This table records the band gap and mean nearest-neighbour distance calculated for 9 crystals of space group P-43m. VASP was used with r2SCAN+D4 throughout. The mean atomic mass was obtained from the formula of each crystal, not from the calculations.

| crystal | mean atomic mass (u) | band gap (eV) | mean nearest-neighbour distance (Å) |
|---|---|---|---|
| MgHg3Te4 | 142 | 0.4 | 2.80 |
| Ga4SbP3 | 62 | 0.7 | 2.41 |
| Ga4Sb3P | 84 | 0.2 | 2.50 |
| InB3Sb4 | 79 | 0.0 | 2.40 |
| AlIn3N4 | 53 | 0.9 | 2.00 |
| Mg3HgTe4 | 98 | 1.6 | 2.79 |
| Cd4Se3S | 90 | 1.1 | 2.59 |
| Al3InN4 | 31 | 3.1 | 1.93 |
| Hg4Se3S | 134 | 0.0 | 2.61 |

Where the mean atomic mass was higher, the mean nearest-neighbour distance was usually larger too. One counterexample was InB3Sb4, whose mean atomic mass of 79 u was higher than that of Ga4SbP3, at 62 u. Its mean nearest-neighbour distance, 2.40 Å, was nevertheless smaller than the 2.41 Å found for Ga4SbP3. Of the crystals in the table, MgHg3Te4 had the largest mean nearest-neighbour distance, at 2.80 Å, and Al3InN4 the smallest, at 1.93 Å.